## Static permittivity and minimum direct gap for crystals of two elements: calculated values

Here we have 10 crystals of two elements. Their static permittivity and minimum direct gap were computed with PBEsol, using VASP 6.6.1.

| crystal | static relative permittivity | minimum direct gap (eV) |
|---|---|---|
| InS (Pnnm) | 18.48 | 1.47 |
| CdO2 (Pa-3) | 9.84 | 1.29 |
| SiO2 (P6_222) | 4.52 | 5.72 |
| KBr (CsCl type) | 8.54 | 4.24 |
| RbBr (CsCl type) | 7.77 | 4.18 |
| ScCl3 (P6_3/m) | 6.38 | 3.09 |
| YF3 (R-3c) | 6.35 | 7.33 |
| LiBr (zinc blende) | 4.71 | 4.86 |
| LiF (wurtzite) | 4.36 | 7.59 |
| MgTe (P4_2/mnm) | 7.64 | 2.34 |

The static permittivity runs from 4.36 for LiF up to 18.48 for InS. If you compare crystals two at a time, the one with the larger minimum direct gap mostly has the lower static permittivity. Look at KBr and ScCl3 to see that the rule is not strict: KBr has a larger minimum direct gap (4.24 eV against 3.09 eV), but a higher static permittivity (8.54 against 6.38).